Table of mean nearest-neighbour distance and density of states near the Fermi level, crystals of space group Pmm2

We calculated mean nearest-neighbour distance and density of states near the Fermi level for 13 crystals of space group Pmm2. The runs used PBEsol in GPAW 26.7.0. Results are in the table. Whether each of these crystals can actually be made is not shown by these calculations. Some are known only on paper.

\begin{tabular}{lrr}
\hline
crystal & mean nearest-neighbour distance (Å) & DOS within 0.2 eV of the Fermi level (states/eV per atom) \\
\hline
ZrTi3Si2Ge2 & 2.624 & 0.48 \\
TaMoC2 & 2.201 & 0.62 \\
TiWSiGe & 2.610 & 0.43 \\
Ti2TaNbN4 & 2.145 & 0.39 \\
Ge2SnPb3C2 & 2.399 & 0.28 \\
Sr2Al2GaGe & 2.806 & 0.36 \\
SiGe2C & 2.160 & 0.15 \\
Na2Cd2TeC & 2.534 & 0.05 \\
ZrTa3Si4 & 2.648 & 0.45 \\
In2AgAu4Sn & 2.791 & 0.32 \\
MgInB2C2 & 1.907 & 0.18 \\
CrMoN2 & 2.075 & 0.62 \\
HfNbN2 & 2.230 & 0.54 \\
\hline
\end{tabular}

The mean nearest-neighbour distance does not follow the density of states near the Fermi level in any clear way in this set. The 5 crystals that contain carbon have a mean density of states near the Fermi level of 0.26 states/eV per atom. The others average 0.45 states/eV per atom.